For 14 crystals that contain oxygen, the isotopically pure lattice thermal conductivity at 300 K and mean nearest-neighbour distance were calculated with r2SCAN, using VASP 6.6.1. The values are collected below.

| crystal | lattice thermal conductivity at 300 K, single isotopes (W/(m K)) | mean nearest-neighbour distance (Å) |
|---|---|---|
| MgZn2O3 (P3m1) | 39.62 | 1.97 |
| AlGaAg2O4 (P-3m1) | 28.41 | 1.99 |
| SnO2 (I4_1/amd) | 24.71 | 2.05 |
| LiAlO2 (P4_12_12) | 17.85 | 1.80 |
| ZnInNO (Pmc2_1) | 16.57 | 2.04 |
| CaIn2O4 (spinel) | 14.84 | 2.21 |
| CeO2 (fluorite) | 14.26 | 2.35 |
| MgTiO3 (R3c) | 13.34 | 1.89 |
| ZnO2 (Pa-3) | 12.95 | 1.70 |
| LiGaO2 (I4_1/amd) | 10.34 | 1.97 |
| Na2O (rutile) | 7.76 | 2.28 |
| MgCd2O3 (P-3m1) | 6.52 | 2.25 |
| Cu2O (Pn-3m) | 3.74 | 1.84 |
| KAs4BrO6 (P6/mmm) | 3.19 | 2.07 |

The highest isotopically pure lattice thermal conductivity at 300 K in the set belongs to MgZn2O3 at 39.62 W/(m K), the lowest to KAs4BrO6 at 3.19 W/(m K). The isotopically pure lattice thermal conductivities at 300 K do not follow the mean nearest-neighbour distances in any clear way in these data. The 3 crystals that contain zinc have a mean isotopically pure lattice thermal conductivity at 300 K of 23.05 W/(m K), the others one of 13.18 W/(m K). Compare AlGaAg2O4 and LiGaO2. Their mean nearest-neighbour distances nearly match (1.99 Å against 1.97 Å), while their isotopically pure lattice thermal conductivities at 300 K are clearly apart (28.41 W/(m K) against 10.34 W/(m K)).